### Crystals of space group Cm that contain nitrogen: band gaps

In VASP, with LAK, the band gaps were calculated for 10 crystals of space group Cm that contain nitrogen, and the table reports the results. Relaxation of the crystal structures had been done beforehand with PBE. Mean atomic masses in the table follow directly from the formulas and are not results of the calculations.

```json
[
  {"crystal": "In5As4N", "mean atomic mass (u)": 88.8, "band gap (eV)": 0.0},
  {"crystal": "Zr2Hf3C2N3", "mean atomic mass (u)": 78.4, "band gap (eV)": 0.0},
  {"crystal": "Al2Ga3InAs4N2", "mean atomic mass (u)": 58.8, "band gap (eV)": 0.0},
  {"crystal": "AlIn5P2N4", "mean atomic mass (u)": 59.9, "band gap (eV)": 0.0},
  {"crystal": "AlGa5P2N4", "mean atomic mass (u)": 41.1, "band gap (eV)": 0.6},
  {"crystal": "Al4Ga4P7N", "mean atomic mass (u)": 38.6, "band gap (eV)": 0.9},
  {"crystal": "AlGa4InN6", "mean atomic mass (u)": 42.1, "band gap (eV)": 2.3},
  {"crystal": "AlGa5N6", "mean atomic mass (u)": 38.3, "band gap (eV)": 2.9},
  {"crystal": "Al2B3N5", "mean atomic mass (u)": 15.6, "band gap (eV)": 3.4},
  {"crystal": "SiGeN2O", "mean atomic mass (u)": 28.9, "band gap (eV)": 4.2}
]
```

The 4 crystals that contain indium have a mean band gap of 0.6 eV, the others one of 2.0 eV. Crystals with a larger band gap mostly have a lower mean atomic mass. The tendency does not hold for AlGa4InN6 and AlGa5P2N4. Of the two, AlGa4InN6 has the larger band gap (2.3 eV against 0.6 eV), while its mean atomic mass is higher: 42.1 u against 41.1 u. Calculations of this kind do not show whether all of these crystals can be made, and some exist only on paper.